Calculated minimum direct gap, effective electron mass and effective hole mass of crystals that contain aluminium

For 10 crystals that contain aluminium, the minimum direct gap, effective electron mass and effective hole mass were calculated with PBE+D3(BJ) in SIESTA. The values are given below. Geometries: relaxed earlier with PBEsol.

| crystal | structure | minimum direct gap (eV) | electron mass (mₑ) | hole mass (mₑ) |
|---|---|---|---|---|
| Al2GaIn2As5 | R3m | 0.4 | 0.05 | 0.10 |
| AlIn2AsP2 | I-4m2 | 1.1 | 0.09 | 0.18 |
| Al2GaIn2N5 | R3m | 0.9 | 0.14 | 0.47 |
| Al2GaInSe6 | Pm | 0.9 | 0.21 | 0.75 |
| GaAlP2 | Pmc2_1 | 1.6 | 0.31 | 0.35 |
| Al4Ga4AsP7 | P3m1 | 1.3 | 0.32 | 0.29 |
| Al3InO6 | R3 | 3.8 | 0.36 | 2.20 |
| Al2GaInS6 | Pm | 1.5 | 0.38 | 0.96 |
| Al2O3 | C2/m | 4.9 | 0.38 | 3.81 |
| Al4SnO8 | C2/m | 3.5 | 0.41 | 4.50 |

The effective hole mass ranges from 0.10 mₑ for Al2GaIn2As5 to 4.50 mₑ for Al4SnO8. Crystals with a larger effective electron mass mostly have a larger effective hole mass as well. Against the tendency, the effective hole mass of Al4Ga4AsP7 is smaller than that of Al2GaIn2N5 (0.29 mₑ against 0.47 mₑ), although Al4Ga4AsP7 has the larger effective electron mass (0.32 mₑ against 0.14 mₑ). A mean effective hole mass of 3.50 mₑ is found for the 3 crystals that contain oxygen, against 0.44 mₑ for the rest.